**Computed values of defect formation energy and maximum shift of a host atom for point defects in crystals that contain aluminium**

This table holds calculated defect formation energy and maximum shift of a host atom for 12 point defects in crystals that contain aluminium. I ran the calculations in UPET 0.3.1 at the PET-MAD-S 1.6 level.

```
crystal      crystal structure                                             defect  defect formation energy (eV)  max. shift of a host atom (Å)
Zr6AlSn                   Pm-3                Zr-on-Sn antisite, cell of 32 atoms                         2.060                           0.03
ZrAl3                   I4/mmm         Al vacancy (site 1 of 3), cell of 31 atoms                         1.549                           0.05
AlIr                      R-3m                   H interstitial, cell of 33 atoms                         0.801                           0.05
Al2Ga9InN12                 Cm  Al-on-Ga antisite (site 4 of 6), cell of 24 atoms                        -1.869                           0.06
Al3GaSbAs3                 R3m                As-on-Al antisite, cell of 32 atoms                         2.150                           0.11
Al3In2P5                   R3m  Al-on-In antisite (site 1 of 2), cell of 30 atoms                        -0.869                           0.16
Ti2TaNbAl12               Pmmm                       Ti vacancy, cell of 31 atoms                         3.074                           0.16
AlIn5As6                    Cm         In vacancy (site 2 of 5), cell of 35 atoms                         3.886                           0.36
Al5GaSb3P3                  Cm         Al vacancy (site 3 of 5), cell of 23 atoms                         2.269                           0.52
AlGa2Sb2As                  Cm         As vacancy (site 2 of 2), cell of 35 atoms                         3.467                           0.65
AlGa3Sb4                    Cm         Sb vacancy (site 1 of 6), cell of 31 atoms                         3.402                           0.79
Al3Ga4Sb7                   Cm         Sb vacancy (site 4 of 7), cell of 41 atoms                         3.420                           0.81
```

As a rule, the defect formation energy and the maximum shift of a host atom rise together in this table, though not in every case. I note the Zr-on-Sn antisite in Zr6AlSn and the Al-on-Ga antisite in Al2Ga9InN12 as one departure from the rule. The defect formation energy of the Zr-on-Sn antisite in Zr6AlSn (2.060 eV) is higher than that of the Al-on-Ga antisite in Al2Ga9InN12 (-1.869 eV), and still its maximum shift of a host atom, 0.03 Å, is smaller than 0.06 Å. The same break occurs between the In vacancy in AlIn5As6 and the Sb vacancy in AlGa3Sb4, too. In my data the In vacancy in AlIn5As6 has a defect formation energy of 3.886 eV and the Sb vacancy in AlGa3Sb4 one of 3.402 eV, so the defect formation energy of the In vacancy in AlIn5As6 is higher. Even so, the maximum shift of a host atom of the In vacancy in AlIn5As6 comes out at 0.36 Å, which is smaller than the 0.79 Å of the Sb vacancy in AlGa3Sb4. Averaged over the 3 crystals that contain indium, the defect formation energy is 0.383 eV. For the rest it is 2.466 eV.

All defects are treated as neutral. Their energies refer to exchange of atoms with the pure elements.